Volume per atom, formation energy, density of states near the Fermi level and density in crystals of four elements

Here are 13 crystals of four elements, each with its volume per atom, formation energy, density of states near the Fermi level and density as calculated by PBEsol. The calculations were run in VASP.

```
crystal            volume per atom (Å³)  formation energy (eV/atom)  DOS within 0.2 eV of the Fermi level (states/eV per atom)  density (g/cm³)
BaCaNb2O6 (Fm-3m)                13.072                      -2.931                                                       0.25            5.833
HfNb2WN2 (P4mm)                  13.012                      -0.733                                                       0.74           12.254
Co4AgPdSn2 (R3m)                 14.175                       0.158                                                       1.34           10.066
CoPt2RuSi4 (Pm)                  13.632                      -0.721                                                       0.28           10.088
Ca3ZrAs2C (P-6m2)                23.710                      -0.498                                                       0.43            3.735
Hf3TiC3N (R3m)                   11.492                      -1.247                                                       0.19           11.440
AlIn3SbN3 (Pm)                   17.173                      -0.170                                                       0.16            6.469
Ti3WSi2Ge2 (Pmm2)                15.044                      -0.415                                                       0.50            7.297
GaAuTeSe (P4mm)                  21.745                      -0.159                                                       0.37            9.035
HfTiTa2N4 (P2/m)                 10.428                      -1.543                                                       0.38           12.825
Zn2NiAuGe2 (R3m)                 16.422                      -0.140                                                       0.37            8.960
SrYPd4C4 (F222)                  14.296                       0.424                                                       0.45            7.553
ZrTaSiGe (Pm)                    16.637                      -0.602                                                       0.48            9.305
```

On the whole, the volume per atom and the density move in opposite directions: where the volume per atom is larger, the density is usually lower. Compare ZrTaSiGe and BaCaNb2O6: the volume per atom is larger for ZrTaSiGe (16.637 Å³, against 13.072 Å³), while the density is higher (9.305 g/cm³, against 5.833 g/cm³).

The atoms of ZrTaSiGe occupy more space than those of BaCaNb2O6, yet ZrTaSiGe is still the denser crystal. This is because its atoms are heavier on average: 93.2 u for ZrTaSiGe against 45.9 u for BaCaNb2O6. The tendency does not hold for GaAuTeSe and Ti3WSi2Ge2 either. Here GaAuTeSe is the crystal with the larger volume per atom, 21.745 Å³ as opposed to 15.044 Å³, while its density (9.035 g/cm³) is higher than that of Ti3WSi2Ge2 (7.297 g/cm³). Why is GaAuTeSe denser than Ti3WSi2Ge2 despite its larger volume per atom? The difference in average atomic mass, 118.3 u against 66.1 u, accounts for it fully. Although BaCaNb2O6 and HfNb2WN2 share almost the same volume per atom, 13.072 Å³ and 13.012 Å³, the density of BaCaNb2O6 is 5.833 g/cm³ and that of HfNb2WN2 is 12.254 g/cm³. The volume per atom ranges from 10.428 Å³ for HfTiTa2N4 up to 23.710 Å³ for Ca3ZrAs2C.